**Calculated shear modulus, bulk modulus and lattice parameter b of crystals of space group Pm that contain germanium**

The table below lists the shear modulus, bulk modulus and lattice parameter b of 8 crystals of space group Pm that contain germanium, as I calculated them with MACE-MPA-0+D3(BJ) in MACE 0.3.16. The mean atomic mass is listed for reference and follows from the formula alone.

| crystal | mean atomic mass (u) | shear modulus (GPa) | bulk modulus (GPa) | b (Å) |
|---|---|---|---|---|
| Si2GeSnO8 | 31 | 145 | 240.30 | 2.8667 |
| SiGe2SnO8 | 35 | 131 | 223.37 | 2.9244 |
| SiGe4SnN8 | 39 | 58 | 169.35 | 3.1177 |
| SiGeSnN4 | 39 | 38 | 121.51 | 3.1487 |
| HfSiGeSnO8 | 44 | 114 | 214.26 | 3.0186 |
| SiGe2Sn3N8 | 46 | 42 | 155.59 | 3.2255 |
| Hf2GeSnO8 | 56 | 45 | 139.90 | 3.4893 |
| NiPtRu2Ge4 | 93 | 70 | 174.95 | 3.3087 |

The shear modulus of Si2GeSnO8, 145 GPa, is the highest in the table, and that of SiGeSnN4, 38 GPa, is the lowest. As a rule, the bulk modulus and the shear modulus rise together in this table, though not in every case.

The tendency does not hold for SiGe2Sn3N8 and Hf2GeSnO8. The bulk modulus of SiGe2Sn3N8 is higher (155.59 GPa against 139.90 GPa), but its shear modulus (42 GPa) is lower than that of Hf2GeSnO8 (45 GPa). A mean shear modulus of 109 GPa is found for the 4 crystals that contain oxygen, against 52 GPa for the remaining ones.